# Crystals of three elements: density and volume per atom

For 10 crystals of three elements, the density and volume per atom were calculated with LDA using GPAW 26.7.0 and are given below. The column of mean atomic mass is taken from the formulae and does not depend on the calculations.

```
crystal            density (g/cm³)  mean atomic mass (u)  volume per atom (Å³)
SiSnPb2 (P3m1)               7.213                   140                32.298
Al2SbAs (P3m1)               4.118                    63                25.267
Ca3BiN (Pm-3m)               5.186                    69                21.981
WMoSe4 (Pmn2_1)              8.341                    99                19.765
HfRu2Sn (Heusler)           13.153                   125                15.761
MnAlPd2 (Heusler)            8.918                    74                13.722
HfSiO4 (I-4m2)               6.769                    45                11.062
HfTiC2 (P4/mmm)              9.492                    63                10.950
YScB4 (Pmmm)                 4.633                    30                10.579
CeB3C3 (R3m)                 5.367                    30                 9.219
```

The volume per atom ranges from 9.219 Å³ for CeB3C3 to 32.298 Å³ for SiSnPb2. A higher mean atomic mass is in general accompanied by a larger volume per atom. An exception is formed by HfRu2Sn and Al2SbAs: HfRu2Sn has the higher mean atomic mass (125 u against 63 u), yet its volume per atom is smaller (15.761 Å³ against 25.267 Å³).